We calculated the minimum direct gaps for 14 crystals that contain bromine, using LDA in Quantum ESPRESSO, and collected the results in the table that follows. All crystal structures had been relaxed with r2SCAN+D3(BJ) before these calculations were run. We didn't calculate the mean atomic mass. You can read it off the chemical formula.

| crystal | mean atomic mass (u) | minimum direct gap (eV) |
|---|---|---|
| H2C5S2BrN2 (P2_1/c) | 20 | 1.27 |
| La2GeBr2 (R-3m) | 102 | 0.40 |
| GeBr4 (P-43m) | 78 | 2.16 |
| SBr (Aea2) | 56 | 1.99 |
| SbSBr (Pnma) | 78 | 1.69 |
| CdBr2 (R-3m) | 91 | 2.64 |
| NbSeSBr2 (C2/m) | 73 | 0.91 |
| ZrBrN (Pmmn) | 62 | 1.73 |
| ZrBr4 (P2/c) | 82 | 2.73 |
| SiBr3 (C2/m) | 67 | 3.81 |
| HgBr (I4/mmm) | 140 | 2.44 |
| ZnCdBr2Cl2 (Cm) | 68 | 3.02 |
| PBr3 (P6_3) | 68 | 2.93 |
| Cd3Br4Cl2 (P-1) | 81 | 2.80 |

SiBr3 comes out with the largest minimum direct gap in the table, 3.81 eV, while La2GeBr2 has the smallest, 0.40 eV. As far as this table goes, the mean atomic mass and the minimum direct gap have no clear connection. The mean minimum direct gap is 1.47 eV for the 4 crystals that contain sulfur and 2.47 eV for all the rest.